## Calculated surface energy relative to the bulk and H2, electron affinity and band gap of films with (100) faces

The following table gives calculated values for 7 films with (100) faces. The surface energy relative to the bulk and H2, electron affinity and band gap were computed with r2SCAN, and all runs were performed with GPAW 26.7.0.

| crystal | crystal structure | film | surface energy against bulk and H2 (J/m²) | electron affinity (eV) | band gap (eV) |
|---|---|---|---|---|---|
| Ge(100) | P4_32_12 | 11.9 Å, H-capped | 0.420 | 3.76 | 1.32 |
| GeSn(100) | Pmna | 6.4 Å, H-capped | 0.347 | 3.64 | 1.11 |
| SiGe3(100) | C2/m | 19.5 Å, H-capped | 0.318 | 3.64 | 0.90 |
| SiGe2(100) | Imma | 5.9 Å, H-capped | 0.282 | 3.03 | 1.75 |
| Si2Ge3Sn(100) | I-4m2 | 4.1 Å, H-capped | 0.278 | 3.12 | 1.67 |
| Si3Sn(100) | Pmn2_1 | 4.0 Å, H-capped | 0.187 | 2.94 | 2.23 |
| Si5Ge(100) | Imm2 | 7.8 Å, H-capped | 0.182 | 3.41 | 1.41 |

Crystals with a larger electron affinity tend to have a higher surface energy relative to the bulk and H2 as well, although the relation is not strict. This does not hold for Si5Ge(100) and SiGe2(100). The electron affinity is 3.41 eV for Si5Ge(100) and 3.03 eV for SiGe2(100), while the surface energy relative to the bulk and H2 is 0.182 J/m² and 0.282 J/m², so the surface energy relative to the bulk and H2 of Si5Ge(100) is lower. Among all entries, the surface energy relative to the bulk and H2 is highest for Ge(100), with 0.420 J/m², and lowest for Si5Ge(100), with 0.182 J/m².